For this report, the change in volume per atom and maximum gap near the Fermi level of 8 point defects in crystals that contain sulfur were calculated with rVV10 using the unnamed code, and the results are collected in the following table.

| crystal | crystal structure | defect | change in volume (%) | max. gap near the Fermi level (eV) |
|---|---|---|---|---|
| WS2 | P6_3/mmc | Er-doped, cell of 24 atoms | 3.7 | 0.24 |
| Sb2S3 | Pnma | Br-doped, cell of 40 atoms | 1.4 | 0.98 |
| HfS2 | CdI2 type | Gd-doped, cell of 27 atoms | 1.1 | 1.03 |
| MoS2 | P6_3/mmc | Ir-doped, cell of 24 atoms | 0.6 | 0.22 |
| Zr2Sn2SeS7 | P3m1 | 3.57% Br | 0.5 | 0.24 |
| GeSnS3 | P2_1/c | Se-doped, cell of 40 atoms | 0.4 | 1.15 |
| Ge8Se7S | Pm | Br-doped, cell of 32 atoms | 0.0 | 0.79 |
| SnS2 | P6_3mc | 25% Hf | -0.6 | 0.89 |

The change in volume per atom ranges from -0.6 % for SnS2 with 25% Hf, which has the smallest change in volume per atom, up to 3.7 % for Er-doped WS2, which has the largest change in volume per atom. For these crystals, the maximum gap near the Fermi level and the change in volume per atom vary without any clear connection to each other. Among the 3 crystals that contain tin, the change in volume per atom averages 0.1 %, whereas the other crystals average 1.4 %.